Table of minimum direct gaps for crystals with the zinc-blende structure

The following table holds calculated minimum direct gaps for 7 crystals with the zinc-blende structure. The calculations used PBEsol and were run in PySCF. The geometries come from an earlier relaxation with PBE. The column of mean atomic mass follows from the chemical formula and was not calculated.

```
crystal  mean atomic mass (u)  minimum direct gap (eV)
HfC                     95.25                     0.24
CdSe                    95.69                     0.33
RuSi                    64.58                     0.48
CdS                     72.23                     0.87
AlSb                    74.37                     1.29
AlP                     28.98                     3.00
BP                      20.89                     3.39
```

Of the crystals in the table, BP has the largest minimum direct gap, 3.39 eV, and HfC the smallest minimum direct gap, 0.24 eV. Crystals with a higher mean atomic mass tend to have a smaller minimum direct gap, though not without exception. The tendency does not hold for AlSb and RuSi. Although AlSb has a higher mean atomic mass (74.37 u, compared with 64.58 u), its minimum direct gap is larger: 1.29 eV against 0.48 eV.